Crystals that contain platinum: volume per atom, density of states near the Fermi level and maximum atomic spin moment

Listed here are 7 crystals that contain platinum together with their volume per atom, density of states near the Fermi level and maximum atomic spin moment, each obtained from an r2SCAN calculation in the unnamed code.

```
crystal             volume per atom (Å³)  DOS within 0.2 eV of the Fermi level (states/eV per atom)  max. spin moment of an atom (μB)
Fe3Pt (Cu3Au type)                13.127                                                        0.9                               3.1
FeNi4Pd2Pt (P4mm)                 12.537                                                        0.9                               3.3
FeCoPt2 (F-43m)                   14.001                                                        0.8                               3.3
MnNi4Pd2Pt (P4mm)                 12.779                                                        1.0                               3.8
MnGaPt2 (Heusler)                 14.795                                                        0.4                               4.0
MnFePt6 (Fm-3m)                   14.825                                                        0.7                               4.1
GdPt3 (Cu3Au type)                17.472                                                        0.6                               7.0
```

In general, the density of states near the Fermi level tends to be lower where the volume per atom is larger, though not in every case. For MnNi4Pd2Pt (volume per atom 12.779 Å³, density of states near the Fermi level 1.0 states/eV per atom) and FeNi4Pd2Pt (volume per atom 12.537 Å³, density of states near the Fermi level 0.9 states/eV per atom), the tendency fails: the larger volume per atom belongs to MnNi4Pd2Pt, yet its density of states near the Fermi level is higher. With volumes per atom of 14.795 Å³ and 14.825 Å³, MnGaPt2 and MnFePt6 are almost alike in this respect, yet their densities of states near the Fermi level of 0.4 states/eV per atom and 0.7 states/eV per atom are clearly apart.